Computed data for crystals of space group Ima2 that contain nitrogen: lattice parameter a, density and lattice parameter b

Listed below are the lattice parameter a, density and lattice parameter b of 8 crystals of space group Ima2 that contain nitrogen. All values were calculated with PET-OMAD-S in UPET.

```
crystal  a (Å)  density (g/cm³)   b (Å)
HfSnN2   5.965             8.13  8.0968
GeSnN2   5.622             6.59  7.7307
SnCN2    5.536             6.17  7.3758
ZrSnN2   6.005             5.83  8.1615
TiSnN2   5.810             5.47  7.9009
ZnGeN2   5.529             5.20  7.3418
GaAlN2   6.276             4.74  6.2762
YAlN2    6.778             4.26  6.8303
```

As a tendency, a higher density is found together with a larger lattice parameter b. Against this tendency, ZrSnN2 has a larger lattice parameter b than GeSnN2 (8.1615 Å and 7.7307 Å) and still a lower density (5.83 g/cm³ and 6.59 g/cm³). Nearly equal lattice parameter b does not imply similar density: HfSnN2 and ZrSnN2 have 8.0968 Å and 8.1615 Å, but 8.13 g/cm³ and 5.83 g/cm³. ZrSnN2 has the largest lattice parameter b in the table (8.1615 Å), and GaAlN2 has the smallest lattice parameter b (6.2762 Å).